The table below lists the substitution energy and distance to the site's neighbours of 10 point defects in crystals that contain zinc. I calculate all values with PET-OMat-S in UPET 0.3.1.

\begin{tabular}{lrrrr}
\hline
crystal & crystal structure & defect & substitution energy (eV) & mean distance to neighbours (Å) \\
\hline
CaZnF4 & Cmmm & Ag-doped, cell of 24 atoms & 8.47 & 2.261 \\
MgZn2Cd2O5 & R3m & Ag-doped, cell of 30 atoms & 2.59 & 2.251 \\
ZnCu2GeS4 & Pmn2\_1 & P-doped, cell of 32 atoms & 0.98 & 2.265 \\
Zn3CdHg2S6 & P3m1 & Ga-doped, cell of 36 atoms & 0.74 & 2.381 \\
ZnAl4Cu & I422 & Ag-doped, cell of 24 atoms & 0.61 & 2.703 \\
CaZn2Sb2 & P-3m1 & Cu-doped, cell of 30 atoms & 0.43 & 2.707 \\
ZnCu2SiS4 & Pmn2\_1 & Cd-doped, cell of 32 atoms & 0.37 & 2.548 \\
NaZnSb & P4/nmm & Cu-doped, cell of 24 atoms & 0.25 & 2.761 \\
Zn3BN3 & P4/mmm & S-doped, cell of 28 atoms & -0.24 & 2.368 \\
TiZn3AgP4 & P-43m & Te-doped, cell of 36 atoms & -0.86 & 2.803 \\
\hline
\end{tabular}

I see a tendency for the substitution energy to be lower in crystals whose distance to the site's neighbours is larger. Against this tendency, Ag-doped ZnAl4Cu has a larger distance to the site's neighbours than S-doped Zn3BN3 (2.703 Å against 2.368 Å) and yet a higher substitution energy (0.61 eV against -0.24 eV). Ag-doped CaZnF4 has a substitution energy of 8.47 eV and Ag-doped MgZn2Cd2O5 one of 2.59 eV, although their distance to the site's neighbours is almost the same (2.261 Å and 2.251 Å).

The defects are neutral, and their energies refer to atoms exchanged with the pure elements.